Table of mean nearest-neighbour distance, density and Debye temperature for crystals that contain nitrogen

The mean nearest-neighbour distance, density and Debye temperature of 11 crystals that contain nitrogen were calculated with SevenNet-l3i5 in SevenNet and are tabulated below.

| crystal | mean nearest-neighbour distance (Å) | density (g/cm³) | elastic Debye temperature (K) |
|---|---|---|---|
| Sc3AlN4 (Pm) | 2.04 | 3.54 | 578 |
| Sc5Al2N7 (C2/m) | 2.12 | 4.17 | 845 |
| ZrCrN2 (P4/mmm) | 2.20 | 6.50 | 550 |
| NbCrCN (P4/mmm) | 2.14 | 6.97 | 633 |
| VMn3N (Pm-3m) | 2.01 | 7.50 | 575 |
| Zr2HfTiN4 (Pmm2) | 2.25 | 8.34 | 572 |
| HfTi2N3 (P2_1/m) | 2.14 | 8.46 | 600 |
| Zr2HfCrN4 (R3m) | 2.20 | 8.62 | 436 |
| HfVCN (P3m1) | 2.16 | 10.04 | 516 |
| TaPbNO2 (P4/mmm) | 2.20 | 10.61 | 431 |
| CrWMoN3 (R32) | 2.14 | 10.66 | 550 |

Among these crystals the Debye temperature is highest for Sc5Al2N7 (845 K) and lowest for TaPbNO2 (431 K). In most cases the Debye temperature is lower where the density is higher. HfTi2N3 departs from this: its density is higher than that of ZrCrN2 (8.46 g/cm³ against 6.50 g/cm³), yet its Debye temperature is higher (600 K against 550 K).